**Data on crystals of space group P-62m: density of states near the Fermi level and density**

Calculations with PBE in GPAW gave the density of states near the Fermi level and density listed here for 15 crystals of space group P-62m.

\begin{tabular}{lrr}
\hline
crystal & DOS within 0.2 eV of the Fermi level (states/eV per atom) & density (g/cm³) \\
\hline
Mg2Zn & 0.4 & 3.21 \\
In3CuTe2S3 & 0.3 & 4.06 \\
ScCuSi & 0.2 & 4.82 \\
ScFeGe & 1.0 & 5.99 \\
Ti3Co3Si2Ge & 0.8 & 6.23 \\
GaIn2 & 0.5 & 6.76 \\
NbCrSi & 0.6 & 6.81 \\
ZrFeP & 0.5 & 6.90 \\
ZrNiCu & 0.7 & 7.82 \\
MnPdGe & 0.3 & 8.62 \\
TaAs & 0.4 & 10.47 \\
GaHg2 & 0.4 & 10.66 \\
HfRhSi & 0.6 & 10.75 \\
HfRuC & 0.5 & 12.87 \\
Hf6CoBi2 & 0.6 & 13.22 \\
\hline
\end{tabular}

Here the density of states near the Fermi level shows no consistent relation to the density.